# Table of maximum shift of a host atom and outward shift of the neighbours for point defects in crystals that contain molybdenum

The table lists the maximum shift of a host atom and outward shift of the neighbours of 9 point defects in crystals that contain molybdenum, as calculated with rev-vdW-DF2 in VASP.

```
crystal     crystal structure                                                                defect  max. shift of a host atom (Å)  mean outward shift of neighbours (Å)
TiMoTe2Se2               P3m1                                   Te-on-Ti antisite, cell of 24 atoms                          0.365                                 0.246
MoTe2                P6_3/mmc  Mo vacancy, +1% biaxial strain in the (0001) plane, cell of 23 atoms                          0.074                                -0.058
Ti2Mo2Se7S               P3m1                            Ti vacancy (site 2 of 2), cell of 35 atoms                          1.156                                 0.446
WMoTe4                  P-6m2                                          Mo vacancy, cell of 23 atoms                          0.083                                -0.069
TaMoTe4                 P-6m2                                   Ta-on-Mo antisite, cell of 24 atoms                          0.034                                 0.034
W2Mo2SeS7                P3m1                             S vacancy (site 2 of 7), cell of 35 atoms                          0.072                                -0.004
Mo2Te3S                  P3m1                     S-on-Mo antisite (next to 6 Te), cell of 24 atoms                          0.594                                 0.177
TaMoSeS3                 P3m1                                          Ta vacancy, cell of 23 atoms                          0.076                                 0.042
Mo2TeSeS2                P3m1            Se-on-Mo antisite (next to 3 S and 3 Te), cell of 24 atoms                          0.224                                 0.154
```

In most cases, the crystals with a larger outward shift of the neighbours are also those with a larger maximum shift of a host atom. An exception is found in the Ta-on-Mo antisite in TaMoTe4 and the Mo vacancy in WMoTe4: although the outward shift of the neighbours of the Ta-on-Mo antisite in TaMoTe4 is larger (0.034 Å against -0.069 Å), its maximum shift of a host atom is smaller than that of the Mo vacancy in WMoTe4 (0.034 Å against 0.083 Å). Of all crystals listed, the Ti vacancy in Ti2Mo2Se7S has the largest maximum shift of a host atom (1.156 Å), while the Ta-on-Mo antisite in TaMoTe4 has the smallest (0.034 Å).